# Results for crystals that contain selenium: densities of states near the Fermi level

The following table gives 18 crystals that contain selenium together with their densities of states near the Fermi level, as obtained from r2SCAN calculations run in VASP 6.6.1. Keep in mind that a different method, PBE, was used to relax the crystal structures before these calculations were done. Do not mistake the mean atomic mass for a computed property, because it comes straight from the formula of each crystal. Whether all of these crystals can be made is not something these calculations can answer. Some of them exist only on paper.

| crystal | mean atomic mass (u) | DOS within 0.2 eV of the Fermi level (states/eV per atom) |
|---|---|---|
| LuTiSeO6 (P312) | 44 | 0.50 |
| CaRuSeO2 (P4/mmm) | 50 | 0.62 |
| NaLiNbSe2 (P3m1) | 56 | 0.46 |
| Zn2SeS (R-3m) | 60 | 0.13 |
| KFeSe2 (C2/c) | 63 | 0.31 |
| CuGe3Se3S (R3m) | 69 | 0.43 |
| MnGeSe3 (R3c) | 73 | 0.65 |
| CsNaNbSe2 (P3m1) | 81 | 0.52 |
| LaYNi2Se6 (P4/mmm) | 82 | 0.55 |
| GeSnSe4 (Cmmm) | 85 | 0.35 |
| PtGe3Se3S (R3m) | 85 | 0.61 |
| ZrHfTiSe6 (P3m1) | 88 | 0.37 |
| RbSe4I (F-43m) | 88 | 1.65 |
| Sn3Se2 (P2_1/m) | 103 | 0.17 |
| WSe3 (ReO3 type) | 105 | 0.69 |
| HfWSe5 (I4mm) | 108 | 0.56 |
| BaZrAu2Se4 (Imm2) | 117 | 0.19 |
| Hg2Sn2Te3Se (P4/mmm) | 138 | 0.35 |

If you compare the density of states near the Fermi level with the mean atomic mass crystal by crystal, no clear trend appears. Of all the crystals in the table, RbSe4I has the highest density of states near the Fermi level, at 1.65 states/eV per atom, and Zn2SeS the lowest density of states near the Fermi level, at 0.13 states/eV per atom.